### Table of defect formation energy and outward shift of the neighbours for point defects in crystals that contain antimony

Below are the defect formation energy and outward shift of the neighbours for 12 point defects in crystals that contain antimony. I obtained every value from PET-OMat-S calculations run in UPET 0.3.1.

```
crystal	crystal structure	defect	defect formation energy (eV)	mean outward shift of neighbours (Å)
InAlSb2	P3m1	Sb vacancy (next to 1 Al and 3 In), cell of 35 atoms	2.0	-0.27
SbAsTe2S	–	Sb-on-Te antisite (3-fold site), sheet, cell of 35 atoms	0.1	-0.20
AlGa4Sb5	R3m	Ga-on-Sb antisite (site 5 of 5), cell of 30 atoms	1.2	-0.15
AlGa2Sb3	P3m1	Al-on-Sb antisite (next to 4 Ga), cell of 24 atoms	1.3	-0.14
AlGa5Sb2As4	Cm	As vacancy (site 2 of 4), cell of 23 atoms	2.4	-0.11
In4SbAs2P	Cmmm	P-on-In antisite (next to 2 As, 2 P and 2 Sb), cell of 32 atoms	0.3	-0.07
Cr2CoNiSb2	R3m	Co-on-Cr antisite (next to 1 Co and 3 Ni), cell of 24 atoms	0.3	-0.01
GdYSb2	R-3m	Gd-on-Y antisite, cell of 28 atoms	0.0	0.01
SrHfSb2Te2	P4mm	Hf-on-Sb antisite, cell of 24 atoms	0.0	0.04
Ga3Sb2As	P3m1	As-on-Ga antisite (next to 3 As and 1 Sb), cell of 24 atoms	1.3	0.08
PdSb	NiAs type	Sb-on-Pd antisite, cell of 32 atoms	1.0	0.14
In3SbP2	C222	In-on-P antisite (site 3 of 3), cell of 24 atoms	1.5	0.20
```

Among these results, the Sb vacancy in InAlSb2 has the smallest outward shift of the neighbours (−0.27 Å) and the In-on-P antisite in In3SbP2 the largest outward shift of the neighbours (0.20 Å). The values of defect formation energy do not follow the outward shift of the neighbours in any obvious way. I split the table: the mean outward shift of the neighbours is −0.17 Å for the 4 crystals that contain aluminium and 0.02 Å for the remaining ones.